### Maximum atomic spin moment, maximum gap near the Fermi level and distance to the site's neighbours of point defects in crystals that contain chlorine

We calculated the maximum atomic spin moment, maximum gap near the Fermi level and distance to the site's neighbours of 14 point defects in crystals that contain chlorine with rev-vdW-DF2, using VASP, and collect the values below.

| crystal | crystal structure | defect | max. spin moment of an atom (μB) | max. gap near the Fermi level (eV) | mean distance to neighbours (Å) |
|---|---|---|---|---|---|
| ReNCl4 | I4 | Mo-doped, cell of 24 atoms | 0.2 | 0.73 | 1.71 |
| NbCl3O | P-42_1m | 12.5% N | 0.4 | 1.76 | 1.92 |
| CrAlCl2O2 | Pmm2 | Mn-doped, cell of 24 atoms | 3.7 | 0.29 | 2.02 |
| CrInCl2O2 | Pmm2 | V-doped, cell of 24 atoms | 3.0 | 0.23 | 2.06 |
| SnCl2 | Pnma | O-doped, cell of 24 atoms | 0.3 | 2.11 | 2.17 |
| PbHClO | Pnma | Sb-doped, cell of 32 atoms | 0.3 | 2.22 | 2.21 |
| AlClO | Pmmn | F-doped, cell of 24 atoms | 0.1 | 3.01 | 2.25 |
| MgZnCl4 | P-4m2 | Li-doped, cell of 24 atoms | 0.1 | 3.95 | 2.33 |
| NiCl2 | R-3m | 7.14% Se, −2% biaxial strain in the (0001) plane | 1.4 | 0.44 | 2.38 |
| Bi2BrClO2 | P4mm | Pb-doped, cell of 24 atoms | 0.2 | 1.99 | 2.41 |
| BeCl2 | Ibam | 5% Te | 0.5 | 3.85 | 2.42 |
| Ag2ReCl6 | R-3 | 25% Cd | 2.0 | 0.37 | 2.59 |
| CrCl3 | R-3 | Cd-doped, cell of 32 atoms | 2.8 | 1.61 | 2.60 |
| CdCl2 | R-3m | Ga-doped, cell of 36 atoms | 0.4 | 2.11 | 2.64 |

Of all entries, Li-doped MgZnCl4 has the largest maximum gap near the Fermi level, 3.95 eV, and V-doped CrInCl2O2 the smallest, 0.23 eV. Crystals with a larger maximum gap near the Fermi level mostly have a smaller maximum atomic spin moment. An exception appears between BeCl2 with 5% Te (maximum gap near the Fermi level 3.85 eV, maximum atomic spin moment 0.5 μB) and Mo-doped ReNCl4 (maximum gap near the Fermi level 0.73 eV, maximum atomic spin moment 0.2 μB). The maximum gap near the Fermi level is larger for BeCl2 with 5% Te, but its maximum atomic spin moment is larger. The mean maximum gap near the Fermi level is 0.71 eV for the 3 crystals that contain chromium and 2.05 eV for the remaining ones.